# Crystals that contain boron: calculated effective electron mass, effective hole mass and minimum direct gap

Using mBJ in VASP, we computed the effective electron mass, effective hole mass and minimum direct gap of 13 crystals that contain boron. The table summarizes what came out. Structural relaxation was done separately, with PBEsol, ahead of the calculations reported here. Note for newcomers: the mean atomic mass column comes from the chemical formula, not from the calculations.

```
crystal,structure,electron mass (mₑ),mean atomic mass (u),hole mass (mₑ),minimum direct gap (eV)
B2SbAs,R3m,0.32,54.58,0.245,1.9
BAs,wurtzite,0.33,42.87,0.319,2.7
InBN2,R3m,0.26,38.41,0.501,1.6
InBN2,P-4m2,0.25,38.41,0.492,1.7
GaInB2N4,I-4,0.40,32.77,1.226,3.9
AlBAsN,R3m,0.40,31.68,0.326,1.5
GaBN2,P3m1,0.40,27.14,0.797,4.2
Al5B2P7,Imm2,0.40,26.67,0.404,1.7
RbBe2BO3F2,R32,0.65,22.26,3.709,9.9
ScBN2,R3m,1.47,20.95,3.158,3.7
BP,wurtzite,0.36,20.89,0.393,3.6
AlBN2,P3m1,0.50,16.45,0.870,6.0
BN,zinc blende,0.40,12.41,0.557,10.3
```

Sorting by effective electron mass and by effective hole mass gives broadly similar orders, since crystals with a larger effective electron mass tend to have a larger effective hole mass. AlBAsN and InBN2 (R3m) go against this tendency. The effective electron mass of AlBAsN (0.40 mₑ) is larger than that of InBN2 (R3m) (0.26 mₑ), yet its effective hole mass (0.326 mₑ) is smaller than the effective hole mass of InBN2 (R3m) (0.501 mₑ). Of the crystals listed, ScBN2 has the largest effective electron mass (1.47 mₑ) and InBN2 (P-4m2) has the smallest effective electron mass (0.25 mₑ).